Point defects in crystals that contain oxygen compared by change in volume per atom, density of states near the Fermi level and distance to the site's neighbours

Values of change in volume per atom, density of states near the Fermi level and distance to the site's neighbours were computed with r2SCAN in the unnamed plane-wave code for 9 point defects in crystals that contain oxygen. They are listed below.

```
crystal,crystal structure,defect,change in volume (%),DOS within 0.4 eV of the Fermi level (states/eV per atom),mean distance to neighbours (Å)
CoPtO2,R-3m,14.3% Ni,0.663,0.24,1.9587
Ba6NO3F2,C2/m,"La-doped, cell of 36 atoms",-1.322,0.23,2.5833
RuO2,Pa-3,"N-doped, cell of 48 atoms",0.112,0.54,1.9203
Ru2O3,C2/c,4.17% F,0.983,0.37,2.1802
NaTiO2,R3m,"Zr-doped, cell of 28 atoms",3.086,0.38,2.1107
Nb4O5,P4_2/nmc,10% N,-0.343,0.35,2.1210
BaRuO3,P6_3mc,16.7% F,-0.351,0.49,2.1818
BaNb4O6,P4/mmm,"Sr-doped, cell of 44 atoms",-0.575,0.23,2.8827
Ba2ZrRuO6,P4/mmm,"Sr-doped, cell of 40 atoms",-0.604,0.20,2.8699
```

- The largest change in volume per atom in the table is that of Zr-doped NaTiO2, 3.086 %, and the smallest is that of La-doped Ba6NO3F2, -1.322 %.
- The distance to the site's neighbours and the change in volume per atom tend to change in opposite directions: crystals with a larger distance to the site's neighbours mostly have a smaller change in volume per atom.
- One exception is Ru2O3 with 4.17% F. Its distance to the site's neighbours is larger than that of N-doped RuO2 (2.1802 Å against 1.9203 Å), but its change in volume per atom, 0.983 %, is larger than that of N-doped RuO2, 0.112 %.
- Sr-doped BaNb4O6 and La-doped Ba6NO3F2 form another exception. Although Sr-doped BaNb4O6 has a larger distance to the site's neighbours than La-doped Ba6NO3F2 (2.8827 Å and 2.5833 Å), the change in volume per atom of Sr-doped BaNb4O6 (-0.575 %) is larger than that of La-doped Ba6NO3F2 (-1.322 %).
- Separating the 4 crystals that contain barium from the others gives mean changes in volume per atom of -0.713 % and 0.900 %, respectively.
- Zr-doped NaTiO2 and Nb4O5 with 10% N have nearly the same distance to the site's neighbours (2.1107 Å and 2.1210 Å) but clearly different changes in volume per atom (3.086 % and -0.343 %).